### Values of surface energy and density of states near the Fermi level in films that contain tin

The table below lists the surface energy and density of states near the Fermi level of 6 films that contain tin, all calculated with LDA in VASP 6.6.1.

```
crystal         crystal structure    film  surface energy (J/m²)  DOS within 0.2 eV of the Fermi level (states/eV per atom)
Ag3Sn(100)                   Pmmn   7.1 Å                   0.89                                                       0.29
LiMg2Sn(010)                   Cm   6.7 Å                   0.58                                                       0.32
AgAu2Sn(11-20)              P-6m2   6.2 Å                   0.89                                                       0.34
NiAuSn8(010)                 C222  17.1 Å                   0.53                                                       0.44
CuSn(10-10)             NiAs type   3.5 Å                   0.90                                                       0.50
PtSn4(001)                   Ccce   9.6 Å                   0.88                                                       0.59
```

The surface energy does not follow the density of states near the Fermi level in any obvious way in this set. The surface energy is highest for CuSn(10-10) (0.90 J/m²) and lowest for NiAuSn8(010) (0.53 J/m²).